Calculations with PBEsol in Quantum ESPRESSO gave mean nearest-neighbour distance, formation energy and density for 10 crystals of space group R-3m. The table collects the results. The column of mean atomic mass needs no calculation. The formula fixes it.

```
crystal     mean nearest-neighbour distance (Å)  formation energy (eV/atom)  density (g/cm³)  mean atomic mass (u)
NaInF2                                     2.19                     -2.1181            4.816                  44.0
Li2NbCo3O8                                 1.90                     -1.7620            5.172                  29.4
MgSnO2                                     2.25                     -1.6995            5.801                  43.8
Zr2Mo2C3N                                  2.21                     -0.5332            7.834                  53.0
CoNi4Si10                                  2.30                     -0.4975            4.949                  38.3
Al3Ni                                      2.53                     -0.2287            4.091                  34.9
Al3Co2Ni2                                  2.45                     -0.0855            6.212                  45.2
AuPd                                       2.81                     -0.0640           15.995                 151.7
RhIr                                       2.69                     -0.0183           17.777                 147.6
K4NiPt                                     3.21                      0.4805            3.230                  68.4
```

The formation energy and the mean nearest-neighbour distance tend to rise together in this table. The tendency fails for Li2NbCo3O8 and NaInF2. The formation energy is -1.7620 eV/atom for Li2NbCo3O8 and -2.1181 eV/atom for NaInF2. The mean nearest-neighbour distance is 1.90 Å for Li2NbCo3O8 and 2.19 Å for NaInF2, so that of Li2NbCo3O8 is smaller. The mean nearest-neighbour distance is largest for K4NiPt (3.21 Å). It is smallest for Li2NbCo3O8 (1.90 Å).